### Crystals of space group P3m1: computed volume per atom and band gap

The table lists 8 crystals of space group P3m1. For each, it gives the volume per atom and band gap. The values were calculated with SCAN in GPAW 26.7.0.

| crystal | volume per atom (Å³) | band gap (eV) |
|---|---|---|
| Al2SbAs | 25.9 | 0.7 |
| ZrSi3Ge4 | 23.1 | 0.2 |
| SiGe3 | 22.0 | 0.2 |
| AlIn2SbAs2 | 28.2 | 0.0 |
| GaAlP2 | 20.5 | 1.8 |
| Ga2SbAs | 25.6 | 0.0 |
| In2SbAs | 31.3 | 0.0 |
| AlInAs2 | 25.3 | 0.9 |

A larger volume per atom generally went with a smaller band gap. This was a tendency, not a strict rule. Compare AlInAs2 with SiGe3. The volume per atom of AlInAs2 was 25.3 Å³, that of SiGe3 was 22.0 Å³. The band gap came to 0.9 eV and 0.2 eV. So the band gap of AlInAs2 was larger, against the tendency. The 5 crystals that contain arsenic had a mean volume per atom of 27.3 Å³. The others averaged 21.9 Å³.